Here we have 8 point defects in crystals that contain indium. For each one, the maximum atomic spin moment and maximum gap near the Fermi level were calculated with AM05 in VASP. Before these calculations, the crystal structures had been relaxed. The method for that was r2SCAN.

```
crystal      crystal structure                        defect  max. spin moment of an atom (μB)  max. gap near the Fermi level (eV)
Al5In2As4P3                R3m    Si-doped, cell of 42 atoms                             0.092                                1.22
YGa2InN4                   I-4    Ca-doped, cell of 32 atoms                             0.153                                1.11
YScInN3                     Cm     C-doped, cell of 24 atoms                             0.201                                0.58
InBiO3                     R3c    Ge-doped, cell of 40 atoms                             0.331                                1.83
MgIn2O4                 spinel  Mg vacancy, cell of 27 atoms                             0.365                                1.95
AlGa2InO6                   R3  Al vacancy, cell of 39 atoms                             0.403                                2.44
ScInO3                     R-3  Sc vacancy, cell of 39 atoms                             0.463                                2.91
CuInS2                   I-42d    Nb-doped, cell of 32 atoms                             1.326                                0.27
```

- The Sc vacancy in ScInO3 has the largest maximum gap near the Fermi level here, 2.91 eV. Nb-doped CuInS2 has the smallest, 0.27 eV.
- Put the maximum atomic spin moment next to the maximum gap near the Fermi level. No clear pattern shows up in this set.
- 4 of the crystals contain oxygen. Their average maximum gap near the Fermi level comes to 2.28 eV. The other crystals average 0.80 eV.